The volume per atom, density and formation energy given here for 16 crystals that contain molybdenum are calculated values, obtained with r2SCAN in VASP. The mean atomic mass listed in the table is obtained from the formula alone.

\begin{tabular}{lrrrrr}
\hline
crystal & structure & mean atomic mass (u) & volume per atom (Å³) & density (g/cm³) & formation energy (eV/atom) \\
\hline
WMo2N3 & C2/m & 69.63 & 10.040 & 11.5 & -0.4362 \\
ZrMo3C2N2 & P-3m1 & 53.89 & 10.959 & 8.2 & -0.2964 \\
BaWMoO6 & P312 & 57.01 & 15.488 & 6.1 & -2.5043 \\
NbRu6Mo & P4/mmm & 99.41 & 14.311 & 11.5 & -0.0790 \\
MoTeO6 & P4/mbm & 39.94 & 12.832 & 5.2 & -1.4824 \\
SrMoO4 & I4\_1/a & 41.26 & 14.669 & 4.7 & -2.8128 \\
Nb5MoB3C3 & P3m1 & 52.41 & 11.562 & 7.5 & -0.5026 \\
CuPtMo2 & P4mm & 112.63 & 14.724 & 12.7 & 0.0182 \\
TaAl5CuMo & P4/mmm & 59.42 & 14.976 & 6.6 & -0.2733 \\
NiMo & CsCl type & 77.32 & 13.147 & 9.8 & 0.3398 \\
Pd3Pt5Mo4 & C2 & 139.87 & 15.045 & 15.4 & -0.2961 \\
TiMoN2 & Imm2 & 42.96 & 9.815 & 7.3 & -1.2308 \\
Nb5Pt2Mo & P-4m2 & 118.83 & 16.968 & 11.6 & -0.4100 \\
Li2MoGeO6 & R-3 & 27.85 & 9.473 & 4.9 & -2.1161 \\
NbW4MoSi8Ge4 & Amm2 & 79.97 & 14.143 & 9.4 & -0.2023 \\
Nb3Pt2Mo3 & R32 & 119.59 & 16.404 & 12.1 & -0.3073 \\
\hline
\end{tabular}

With 16.968 Å³, the volume per atom of Nb5Pt2Mo is the largest in the table. That of Li2MoGeO6, 9.473 Å³, is the smallest. In most cases, the volume per atom is larger where the mean atomic mass is higher.

The tendency is not followed by WMo2N3 and SrMoO4. Although the mean atomic mass of WMo2N3 is higher (69.63 u against 41.26 u), its volume per atom is smaller than that of SrMoO4 (10.040 Å³ against 14.669 Å³). Likewise, NbRu6Mo is found to have a higher mean atomic mass than BaWMoO6, 99.41 u as opposed to 57.01 u, while its volume per atom is nevertheless smaller, with 14.311 Å³ for NbRu6Mo and 15.488 Å³ for BaWMoO6. For the 3 crystals that contain nitrogen, the mean volume per atom amounts to 10.271 Å³. For all others it is 14.134 Å³.